For 8 crystals of space group P-43m, PET-OMat-S calculations in UPET yield the elastic constant C44, elastic constant C11, elastic constant C12 and density shown in the table.

```
crystal   C44 (GPa)  C11 (GPa)  C12 (GPa)  density (g/cm³)
Li3CrS4         1.9      27.51          4             1.61
Mn3ZnTe4       18.8      51.58         35             4.86
Cd4TeSe3       21.1      53.00         35             5.37
Si3Bi4         21.5      49.80         29             6.74
TiSi3Ge4       29.2      87.91         51             3.79
In4SbAs3       30.7      65.10         35             5.34
Si3P4          74.4     121.61         46             2.63
GeC7          316.4     640.27        144             4.51
```

Across the table, the density and the elastic constant C12 vary without a clear connection. The density ranges from 1.61 g/cm³ for Li3CrS4 up to 6.74 g/cm³ for Si3Bi4.